Computed mean nearest-neighbour distance, electron affinity, surface energy and minimum direct gap for films with (110) faces

We calculated the mean nearest-neighbour distance, electron affinity, surface energy and minimum direct gap of 8 films with (110) faces. The calculations used LDA and were run in SIESTA 5.4.2.

```
crystal       crystal structure    film  mean nearest-neighbour distance (Å)  electron affinity (eV)  surface energy (J/m²)  minimum direct gap (eV)
SrSe(110)             rock salt  19.7 Å                                 3.02                    2.09                  0.971                     1.82
HfSiO4(110)            I4_1/amd   9.3 Å                                 1.71                    3.58                  1.782                     4.50
GaAs(110)           zinc blende   4.0 Å                                 2.40                    3.79                  0.673                     1.84
InSb(110)           zinc blende  13.7 Å                                 2.80                    4.03                  0.548                     0.56
GeSnSe2(110)             Cmc2_1   4.2 Å                                 2.64                    4.30                  0.341                     1.55
CdSe(110)           zinc blende   8.6 Å                                 2.59                    4.54                  0.461                     1.45
HgSe(110)           zinc blende   8.7 Å                                 2.59                    4.66                  0.359                     0.82
SnO2(110)                rutile   6.8 Å                                 2.02                    6.97                  1.230                     0.99
```

Of all crystals in the table, HfSiO4(110) has the largest minimum direct gap and InSb(110) the smallest. In general, a larger minimum direct gap goes with a smaller electron affinity. CdSe(110) and InSb(110) break the tendency. With 1.45 eV, CdSe(110) has a larger minimum direct gap than InSb(110), which has 0.56 eV. Yet the electron affinity of CdSe(110), 4.54 eV, is larger than that of InSb(110), 4.03 eV.